The table lists the lattice parameter a and lattice parameter b of 7 crystals of space group P2/m that contain cobalt, calculated with r2SCAN in the unnamed code.

```json
[
  {"crystal": "MnFe2Co2Ni7", "a (Å)": 4.999, "b (Å)": 3.52},
  {"crystal": "CoNi2RuSi8", "a (Å)": 6.686, "b (Å)": 3.80},
  {"crystal": "Co2NiRuSi8", "a (Å)": 6.644, "b (Å)": 3.80},
  {"crystal": "Mn3Co2Ni7", "a (Å)": 5.031, "b (Å)": 3.59},
  {"crystal": "In4Co7Au", "a (Å)": 5.347, "b (Å)": 4.30},
  {"crystal": "Fe3Co2Ni7", "a (Å)": 4.986, "b (Å)": 3.50},
  {"crystal": "Al5Co", "a (Å)": 4.690, "b (Å)": 2.81}
]
```

CoNi2RuSi8 has the largest lattice parameter a in the table, at 6.686 Å, and Al5Co the smallest, at 4.690 Å. A larger lattice parameter a usually goes with a larger lattice parameter b in this set. One exception is CoNi2RuSi8 compared with In4Co7Au. Its lattice parameter a is larger (6.686 Å against 5.347 Å), while its lattice parameter b is smaller (3.80 Å against 4.30 Å).